# Table: transverse speed of sound, minimum optical phonon frequency, longitudinal speed of sound and Poisson's ratio of crystals that contain tantalum

Calculated values of transverse speed of sound, minimum optical phonon frequency, longitudinal speed of sound and Poisson's ratio for 10 crystals that contain tantalum are given below. All runs used CHGNet 0.3.0 in the chgnet package.

```
crystal           structure  transverse speed of sound (km/s)  min. optical phonon at Γ (cm⁻¹)  longitudinal speed of sound (km/s)  Poisson's ratio
TaW2O8                 Cmmm                              3.43                           -134.4                                 6.6            0.317
HfTi2TaO8              Cmmm                              3.01                            -42.2                                 6.2            0.344
Mg2TaMoO6                R3                              2.89                            125.6                                 5.6            0.318
Ti2TaNbO8              C2/m                              2.74                            -44.2                                 6.3            0.382
MgTaO3     cubic perovskite                              2.71                           -275.3                                 6.2            0.380
TaWO5                  Amm2                              2.56                             39.0                                 5.6            0.366
TaSbO4                 Cmmm                              2.45                            -55.0                                 5.5            0.375
TaN                 WC type                              2.30                            393.9                                 5.4            0.388
Hf2TiTaO8                P2                              1.88                             72.4                                 5.0            0.417
ZrHfTa2O8              C222                              1.64                             52.1                                 4.5            0.422
```

The highest minimum optical phonon frequency in the table was found for TaN, at 393.9 cm⁻¹. The lowest minimum optical phonon frequency was that of MgTaO3, at -275.3 cm⁻¹. In most cases, a crystal with a higher longitudinal speed of sound showed a lower minimum optical phonon frequency. Against this tendency, the minimum optical phonon frequency of HfTi2TaO8 (-42.2 cm⁻¹) was higher than that of TaSbO4 (-55.0 cm⁻¹), even though HfTi2TaO8 had the higher longitudinal speed of sound (6.2 km/s against 5.5 km/s). The comparison of Mg2TaMoO6 with ZrHfTa2O8 likewise gave an exception. With 5.6 km/s, Mg2TaMoO6 had the higher longitudinal speed of sound (4.5 km/s for ZrHfTa2O8), but its minimum optical phonon frequency (125.6 cm⁻¹) was higher than that of ZrHfTa2O8 (52.1 cm⁻¹). Imaginary phonon frequencies were entered in the table as negative numbers. Any such entry showed that the structure was not stable in this form. Calculations like these do not tell whether a crystal can be made. Some of the crystals listed exist only on paper.